Crystals of space group I-4m2: computed maximum atomic spin moment and density of states near the Fermi level

We calculated the maximum atomic spin moment and density of states near the Fermi level of 7 crystals of space group I-4m2. The method was PBE, and the program was VASP. The results are in the table. The mean atomic mass was not a result of the calculations. It followed from the formula.

```
crystal,max. spin moment of an atom (μB),DOS within 0.2 eV of the Fermi level (states/eV per atom),mean atomic mass (u)
NbMoO4,2.10,0.304,42.14
MnFeNi2,3.25,0.757,57.04
HfTiCoSi2,0.77,0.797,68.29
Fe2CoNi,2.65,0.825,57.33
SrCoNiAs2,0.87,0.848,71.02
LaMnCrGe2,2.59,0.930,78.22
ErNiCuSi2,2.59,1.107,69.13
```

We saw a tendency in the table. Where the density of states near the Fermi level was higher, the mean atomic mass was mostly higher too. Fe2CoNi went against this. Its density of states near the Fermi level was higher than that of HfTiCoSi2 (0.825 states/eV per atom against 0.797 states/eV per atom). Yet its mean atomic mass was lower: 57.33 u against 68.29 u.